**Notes on lattice parameter c and mean nearest-neighbour distance in crystals of the NiAs type that contain selenium**

The table lists lattice parameter c and mean nearest-neighbour distance for 6 crystals of the NiAs type that contain selenium, all calculated with LDA in Quantum ESPRESSO.

```
crystal  c (Å)  mean nearest-neighbour distance (Å)
HfSe      7.33                               2.6810
ZrSe      7.31                               2.7056
CdSe      6.51                               2.8007
ZnSe      6.00                               2.6152
BeSe      5.46                               2.4160
NiSe      5.05                               2.4417
```

The lattice parameter c broadly follows the mean nearest-neighbour distance: a larger mean nearest-neighbour distance usually comes with a larger lattice parameter c. The trend fails for CdSe and HfSe. Although the mean nearest-neighbour distance of CdSe is larger (2.8007 Å, against 2.6810 Å), its lattice parameter c is smaller, at 6.51 Å against 7.33 Å. Of all entries, HfSe shows the largest lattice parameter c (7.33 Å) and NiSe the smallest (5.05 Å).